This table contains 7 crystals that contain germanium. Their longitudinal speed of sound, Debye temperature and Young's modulus were not taken from experiment but calculated with r2SCAN+D3(BJ)-ATM in the unnamed plane-wave code.

```
crystal,longitudinal speed of sound (km/s),elastic Debye temperature (K),Young's modulus (GPa)
BaAg2GeSe4 (I222),3.24,185.9,42.39
BaLi2GeSe4 (I-42m),3.82,240.6,51.14
Ge3Sn3N8 (R-3m),7.54,656.1,350.90
LaTaSiGeO8 (I-4m2),6.99,511.8,206.55
GeO2 (rutile),8.54,771.2,376.46
BaLiAgGeSe4 (I-4),3.54,210.2,46.91
LaTaGe2O8 (I-4m2),6.56,464.9,182.75
```

Of all entries, GeO2 has the highest longitudinal speed of sound, at 8.54 km/s, and BaAg2GeSe4 the lowest, at 3.24 km/s. The order of the crystals by longitudinal speed of sound is identical to their order by Young's modulus. A mean longitudinal speed of sound of 3.53 km/s is obtained for the 3 crystals that contain selenium, compared with 7.41 km/s for the others.